# Minimum direct gap, ionisation energy and mean nearest-neighbour distance of films with (110) faces

This table contains 11 films with (110) faces with their minimum direct gap, ionisation energy and mean nearest-neighbour distance, calculated with PBEsol in VASP.

| crystal | crystal structure | film | minimum direct gap (eV) | ionisation energy (eV) | mean nearest-neighbour distance (Å) |
|---|---|---|---|---|---|
| BN(110) | zinc blende | 7.6 Å | 2.98 | 6.6 | 1.51 |
| SiN2(110) | Pa-3 | 7.9 Å | 0.57 | 5.4 | 1.58 |
| SiO2(110) | I-42d | 5.3 Å | 4.10 | 7.5 | 1.63 |
| CuSi2N3(110) | Cmc2_1 | 4.7 Å | 2.86 | 5.7 | 1.72 |
| ScAlGaN3(110) | I4mm | 8.6 Å | 1.56 | 4.2 | 2.03 |
| MgO(110) | rock salt | 13.4 Å | 2.15 | 4.7 | 2.06 |
| Cd5Te2S3(110) | – | 10 Å, Te at the surface | 0.88 | 4.9 | 2.54 |
| AgCl(110) | – | 10 Å, Ag at the surface | 0.87 | 5.5 | 2.66 |
| MgCdTe2(110) | I-42d | 4.6 Å | 2.39 | 5.7 | 2.73 |
| InSb(110) | zinc blende | 13.8 Å | 0.51 | 4.5 | 2.81 |
| NaBr(110) | rock salt | 12.6 Å | 3.65 | 6.0 | 2.90 |

Crystals with a larger minimum direct gap tend to have a higher ionisation energy. ScAlGaN3(110) and SiN2(110) do not follow this tendency. The minimum direct gap of ScAlGaN3(110) is larger (1.56 eV vs. 0.57 eV), yet its ionisation energy is lower than that of SiN2(110) (4.2 eV vs. 5.4 eV).

Ionisation energy ranges from 4.2 eV for ScAlGaN3(110) to 7.5 eV for SiO2(110). For the 3 entries that contain silicon, the mean ionisation energy is 6.2 eV. It is 5.3 eV for all other entries.